Computed elastic constant C13, effective electron mass, elastic constant C11 and elastic constant C12 for crystals that contain aluminium

The following table contains calculated values of the elastic constant C13, effective electron mass, elastic constant C11 and elastic constant C12 for 17 crystals that contain aluminium. The calculations were performed in the unnamed plane-wave code with PBE.

| crystal | C13 (GPa) | electron mass (mₑ) | C11 (GPa) | C12 (GPa) |
|---|---|---|---|---|
| Y2ScAlO6 (R3) | 101.3 | 2.083 | 290 | 140 |
| La2ScAlO6 (R3) | 60.6 | 1.045 | 239 | 101 |
| YAlInN3 (P3m1) | 85.6 | 0.432 | 303 | 137 |
| YAlP2 (P3m1) | 48.1 | 0.179 | 84 | 40 |
| Sc2AlBiO6 (R3) | 105.2 | 0.898 | 275 | 135 |
| Sc3AlGaN5 (R3m) | 88.3 | 0.403 | 414 | 124 |
| Al2B2AsPN2 (P3m1) | 50.6 | 0.268 | 341 | 74 |
| LiAlO2 (R-3m) | 26.6 | 0.502 | 394 | 86 |
| AlGaAg2Se4 (I-4) | 43.8 | 0.089 | 69 | 44 |
| Zn2AlGaIn2O8 (R3m) | 113.7 | 0.220 | 238 | 123 |
| ScAl3In2N6 (P3m1) | 102.0 | 0.239 | 252 | 101 |
| ScAlBi2O6 (R3) | 97.7 | 1.085 | 251 | 133 |
| AlGaCu2O4 (P-3m1) | 89.5 | 0.526 | 248 | 78 |
| Al4SbAsP2 (R3m) | 34.0 | 0.344 | 126 | 40 |
| YScAlBiO6 (R3) | 91.3 | 1.458 | 264 | 135 |
| Al2Ga3InN6 (P-4m2) | 132.4 | 0.188 | 326 | 49 |
| Al2SbAs (P-4m2) | 41.2 | 0.111 | 108 | 22 |

The largest effective electron mass in the table belongs to Y2ScAlO6 (2.083 mₑ). The smallest belongs to AlGaAg2Se4 (0.089 mₑ). In general, crystals with a higher elastic constant C12 also have a larger effective electron mass, although the relation is not strict. One exception is YAlInN3, compared with La2ScAlO6. Although the elastic constant C12 of YAlInN3 is higher (137 GPa against 101 GPa), its effective electron mass (0.432 mₑ) is smaller than that of La2ScAlO6 (1.045 mₑ). Separating the 7 crystals that contain scandium from the rest gives mean effective electron masses of 1.030 mₑ and 0.286 mₑ, respectively. The elastic constant C12 is nearly the same for YAlInN3 and YScAlBiO6 (137 GPa and 135 GPa), but their effective electron masses differ clearly, at 0.432 mₑ and 1.458 mₑ.